# Static permittivity, electronic permittivity, volume per atom and maximum zone-centre phonon frequency without LO shift for crystals that contain hydrogen

These are my PBEsol results from VASP 6.6.1 for 7 crystals that contain hydrogen, listing the static permittivity, electronic permittivity, volume per atom and maximum zone-centre phonon frequency without LO shift of each.

```
crystal      structure  static relative permittivity  electronic relative permittivity  volume per atom (Å³)  max. phonon at Γ, no LO shift (cm⁻¹)
MgH2              Pnma                         22.32                               5.9                   8.1                                1240.3
YHO2              Pnma                         11.33                               3.6                  11.7                                2815.3
Li2HCl            R-3m                         16.02                               3.5                  12.7                                 745.9
LiAlH4           P-43m                         12.67                               3.4                  10.7                                1892.1
KH           rock salt                          7.79                               2.8                  22.0                                 469.5
Na2InH4ClO4     P4/nmm                          8.96                               2.6                  13.1                                3493.2
YHF2            P4/mmm                          7.28                               2.4                  19.8                                1368.8
```

The volume per atom and the static permittivity run against each other fairly well: a larger volume per atom mostly means a lower static permittivity, with some exceptions. I'd point to Li2HCl and YHO2 as one exception. The volume per atom is 12.7 Å³ for Li2HCl and 11.7 Å³ for YHO2, while the static permittivity is 16.02 for Li2HCl and 11.33 for YHO2, so the static permittivity of Li2HCl is higher despite its larger volume per atom. The volume per atom ranges from 8.1 Å³ for MgH2 up to 22.0 Å³ for KH.